Exercise: density and volume per atom for a set of crystals that contain indium

For this exercise, the density and volume per atom of 8 crystals that contain indium were calculated with PBEsol, using Quantum ESPRESSO, and collected in the table below. The mean atomic mass needed no calculation of the kind described above, since it followed from the formula alone.

```
crystal       structure  density (g/cm³)  volume per atom (Å³)  mean atomic mass (u)
YScAlInN4          Pmm2            5.925                 11.62                  41.5
NbInN2           P4/mmm            8.386                 11.67                  58.9
YScIn2N4          I-4m2            6.861                 12.69                  52.4
InAsO4           P3_121            4.699                 14.94                  42.3
AlInAsN            P3m1            5.137                 18.65                  57.7
InAg               P3m1            9.085                 20.35                 111.3
Al2In4AsP5         Pmm2            4.287                 23.98                  61.9
AlGaIn2SbAs3         Pm            5.219                 26.76                  84.1
```

Reading down the column, we found the largest volume per atom for AlGaIn2SbAs3 (26.76 Å³) and the smallest volume per atom for YScAlInN4 (11.62 Å³). When the crystals were compared by mean atomic mass and by volume per atom, a higher mean atomic mass was mostly matched by a larger volume per atom. One exception was NbInN2. Its mean atomic mass of 58.9 u was higher than the 42.3 u of InAsO4, but its volume per atom of 11.67 Å³ was smaller than the 14.94 Å³ of InAsO4. For the 4 entries that contain nitrogen, the mean volume per atom came to 13.66 Å³, whereas the other entries gave 21.51 Å³.